## Table of crystals of two elements with density and volume per atom

Below are 10 crystals of two elements. The columns give their density and volume per atom. These values come from r2SCAN calculations in the unnamed plane-wave code. The mean atomic mass is not a calculated result. It follows from the formula.

| crystal | density (g/cm³) | volume per atom (Å³) | mean atomic mass (u) |
|---|---|---|---|
| Ca3S (Cu3Au type) | 2.1 | 30.5 | 38 |
| BN (R-3m) | 2.2 | 9.4 | 12 |
| BP (rock salt) | 3.4 | 10.1 | 21 |
| CuI (P6_3/mmc) | 5.3 | 30.1 | 95 |
| SnO2 (I4/m) | 5.5 | 15.1 | 50 |
| Zr3S (P6_322) | 5.8 | 21.8 | 76 |
| ZnO (P6_3/mmc) | 6.0 | 11.3 | 41 |
| In3Se (Cu3Au type) | 6.6 | 26.7 | 106 |
| InSb (rock salt) | 7.0 | 28.2 | 118 |
| HfMo (Cmmm) | 12.5 | 18.2 | 137 |

The highest density belongs to HfMo, with 12.5 g/cm³. The lowest belongs to Ca3S, with 2.1 g/cm³. Crystals with a higher mean atomic mass mostly have a higher density as well. This is a tendency, not a strict rule. An exception: CuI has a mean atomic mass of 95 u, above the 41 u of ZnO. Its density, 5.3 g/cm³, is lower than the 6.0 g/cm³ of ZnO. The heavier atoms of CuI would raise its density. The larger volume per atom lowers it more. That volume is 30.1 Å³, compared with 11.3 Å³ for ZnO. Since density is mean atomic mass over volume per atom, CuI ends up less dense than ZnO.